### Formation energy and density for crystals of three elements

For 8 crystals of three elements I ran r2SCAN calculations in the unnamed plane-wave code. The table gives the resulting formation energy and density. I took the mean atomic mass from the formula, not from the calculations.

| crystal | formation energy (eV/atom) | mean atomic mass (u) | density (g/cm³) |
|---|---|---|---|
| CsPbBr3 (Pnma) | -1.62 | 116 | 5.0 |
| GaInTe3 (P6_3/mmc) | -0.18 | 113 | 5.8 |
| HfCdN2 (P3m1) | -0.97 | 80 | 9.7 |
| ZrRuSi (P2_1/m) | -0.94 | 73 | 7.6 |
| Fe4CoNi3 (R3m) | 0.01 | 57 | 8.4 |
| LaMnO3 (R-3c) | -3.02 | 48 | 6.7 |
| MoTe3O12 (Pmm2) | -1.08 | 42 | 5.2 |
| Si3GeC2 (P2_1) | 0.12 | 30 | 3.8 |

The mean atomic mass and the formation energy show no clear connection here. Si3GeC2 has the highest formation energy in the table, 0.12 eV/atom. LaMnO3 has the lowest, -3.02 eV/atom.